## Crystals that contain selenium: transverse speed of sound, density and volume per atom from calculations

The table below lists 15 crystals that contain selenium with their transverse speed of sound, density and volume per atom. All of these values come from PBE+D3(BJ) calculations run in the unnamed plane-wave code.

```
crystal             transverse speed of sound (km/s)  density (g/cm³)  volume per atom (Å³)
CdSe (rock salt)                                 2.1              7.0                 22.58
PtTeSe (P3m1)                                    2.0             10.2                 21.81
PtSe2 (Pa-3)                                     1.9             10.0                 19.48
NaAsSe2 (R-3m)                                   2.5              4.7                 22.40
RuSe2 (Pa-3)                                     3.5              8.2                 17.44
FeSe2 (Pnnm)                                     3.7              7.4                 16.09
TeSe3 (P3_121)                                   1.7              5.7                 26.49
HgSe (wurtzite)                                  1.2              7.9                 29.44
NaBiSe2 (R-3m)                                   2.0              6.2                 26.08
CdSe (NiAs type)                                 1.4              6.9                 22.91
HgSe (zinc blende)                               1.3              7.9                 29.40
CdSe (wurtzite)                                  1.5              5.6                 28.56
FeSe2 (Pa-3)                                     3.8              7.6                 15.54
InSe (rock salt)                                 1.6              6.5                 24.88
TaSe2 (Pa-3)                                     2.0              8.9                 21.10
```

As a rough pattern, crystals with a higher transverse speed of sound tend to have a smaller volume per atom, though not every pair follows it. CdSe (rock salt) and PtSe2 go against the trend. CdSe (rock salt) has the higher transverse speed of sound of the two (2.1 km/s versus 1.9 km/s), but its volume per atom of 22.58 Å³ is larger than the 19.48 Å³ we get for PtSe2.